The band gaps of 14 crystals with the wurtzite structure were calculated with PBE in ABINIT, and the results are collected in the following table. The crystal structures used here had been relaxed beforehand with another method, PBEsol. The mean atomic mass in the table is not a result of the calculations but follows directly from the formula.

| crystal | mean atomic mass (u) | band gap (eV) |
|---|---|---|
| MgO | 20 | 3.50 |
| BP | 21 | 1.00 |
| AlP | 29 | 1.94 |
| ZnS | 49 | 2.28 |
| MgSe | 52 | 2.67 |
| ZnSe | 72 | 1.39 |
| GeSn | 96 | 0.00 |
| CdSe | 96 | 0.65 |
| ZnTe | 96 | 1.36 |
| PtSi | 112 | 0.00 |
| HgS | 116 | 0.00 |
| InSb | 118 | 0.00 |
| CdTe | 120 | 0.80 |
| HgTe | 164 | 0.00 |

The series ZnS 2.28 eV, ZnSe 1.39 eV, ZnTe 1.36 eV replaces a single element by the next one down its group, and each step lowers the band gap. There is a general tendency for the mean atomic mass to be lower in crystals whose band gap is larger, even if not every pair follows it. One exception is CdTe compared with GeSn. Its band gap of 0.80 eV exceeds the 0.00 eV of GeSn, while its mean atomic mass of 120 u is higher than the 96 u of GeSn.